## Calculated electron affinity, minimum direct gap and ionisation energy for films with (100) faces that contain selenium

Calculations with PBE0@PBE in GPAW 26.7.0 gave electron affinity, minimum direct gap and ionisation energy for 8 films with (100) faces that contain selenium, as tabulated below. The calculations used structures previously relaxed with PBE.

| crystal | crystal structure | film | electron affinity (eV) | minimum direct gap (eV) | ionisation energy (eV) |
|---|---|---|---|---|---|
| NaBiSeS(100) | Pmn2_1 | 8.4 Å | 3.5 | 1.94 | 5.4 |
| Al2SeS(100) | Pmn2_1 | 5.6 Å | 3.8 | 2.48 | 5.8 |
| Cd3TeSeS(100) | Imm2 | 6.6 Å | 3.6 | 2.64 | 6.3 |
| Cs2Se3(100) | Cmc2_1 | 8.1 Å | 2.7 | 2.71 | 5.4 |
| In2SeS(100) | Pmn2_1 | 8.2 Å | 3.9 | 2.84 | 6.7 |
| Na3PSe4(100) | P-42_1c | 11.1 Å | 3.3 | 3.17 | 6.4 |
| Ge4Se5S3(100) | C2 | 5.1 Å | 3.8 | 3.21 | 6.8 |
| Cs3Na6B3Se2O7(100) | – | 9 Å, Se at the surface | 1.2 | 3.66 | 4.6 |

The table shows a tendency for electron affinity to be larger where ionisation energy is higher. The tendency does not hold for Na3PSe4(100) and Al2SeS(100). With ionisation energy values of 6.4 eV and 5.8 eV, the electron affinity of Na3PSe4(100) is smaller: 3.3 eV against 3.8 eV. The largest electron affinity in the table belongs to In2SeS(100) at 3.9 eV, the smallest to Cs3Na6B3Se2O7(100) at 1.2 eV. Of the crystals, 5 contain sulfur. Their electron affinity averages 3.7 eV, against 2.4 eV for the remainder.